Calculated formation energy and lattice parameter a for crystals of space group I-42m that contain arsenic

Each row is one of 7 crystals of space group I-42m that contain arsenic. The columns give the formation energy and lattice parameter a. These are calculated values, obtained with PBEsol in GPAW 26.7.0.

<table>
<tr><th>crystal</th><th>formation energy (eV/atom)</th><th>a (Å)</th></tr>
<tr><td>In4SbAs2P</td><td>-0.17</td><td>6.14</td></tr>
<tr><td>In2CdGeAs4</td><td>-0.13</td><td>6.01</td></tr>
<tr><td>Ga2CdPbAs4</td><td>-0.10</td><td>5.90</td></tr>
<tr><td>Ga2CdSnAs4</td><td>-0.18</td><td>5.87</td></tr>
<tr><td>Ga2CdGeAs4</td><td>-0.18</td><td>5.81</td></tr>
<tr><td>Ga2CdSiAs4</td><td>-0.20</td><td>5.78</td></tr>
<tr><td>Al4As3P</td><td>-0.47</td><td>5.63</td></tr>
</table>

The table shows a trend. Where the lattice parameter a is larger, the formation energy is mostly higher. One exception is In4SbAs2P. It has a larger lattice parameter a than Ga2CdPbAs4 (6.14 Å against 5.90 Å), but its formation energy is lower (-0.17 eV/atom against -0.10 eV/atom). Ga2CdPbAs4 has the highest formation energy in the table, -0.10 eV/atom. Al4As3P has the lowest formation energy, -0.47 eV/atom.